For 14 gallium vacancies, the following table gives the outward shift of the neighbours and defect formation energy as calculated with PBEsol in VASP.

```
crystal	crystal structure	defect	mean outward shift of neighbours (Å)	defect formation energy (eV)
GaInSbP	R3m	Ga vacancy, cell of 27 atoms	-0.51	0.575
KGa3	I-4m2	Ga vacancy (4-fold site), cell of 23 atoms	-0.56	1.109
Ga3Sb2As	I-4m2	Ga vacancy (next to 4 Sb), cell of 29 atoms	-0.42	1.840
AlGaCu	half-Heusler	Ga vacancy, cell of 23 atoms	0.01	1.883
Ga6Sb3AsP2	P3m1	Ga vacancy (site 6 of 6), cell of 35 atoms	-0.49	2.112
Ga5Sb2As2P	R3m	Ga vacancy (site 2 of 5), cell of 29 atoms	-0.49	2.118
AlGa2AsP2	Cm	Ga vacancy (next to 2 As and 2 P), cell of 35 atoms	-0.22	3.928
Al3Ga3PN5	P3m1	Ga vacancy (site 1 of 3), cell of 35 atoms	0.33	4.075
Al5GaN6	P3m1	Ga vacancy, cell of 47 atoms	0.18	7.572
GaAl3N4	P-43m	Ga vacancy, cell of 31 atoms	0.16	7.649
AlGa2InO6	R3	Ga vacancy (site 1 of 2), cell of 39 atoms	0.17	8.942
AlGaO3	R-3	Ga vacancy, cell of 39 atoms	0.13	9.199
GaPbBO4	Pnma	Ga vacancy, cell of 27 atoms	0.11	9.426
Sc2GaInO6	R3	Ga vacancy, cell of 39 atoms	0.24	9.469
```

The Ga vacancy in Al3Ga3PN5 has the largest outward shift of the neighbours in the table, 0.33 Å, and the Ga vacancy in KGa3 has the smallest, -0.56 Å. Where the defect formation energy is higher, the outward shift of the neighbours is mostly larger too. An exception is the Ga vacancy in GaPbBO4: its defect formation energy of 9.426 eV is higher than that of the Ga vacancy in Al3Ga3PN5 (4.075 eV), while its outward shift of the neighbours of 0.11 Å is smaller than that of the Ga vacancy in Al3Ga3PN5 (0.33 Å).

The defects are neutral, and their energies refer to atoms exchanged with the pure elements.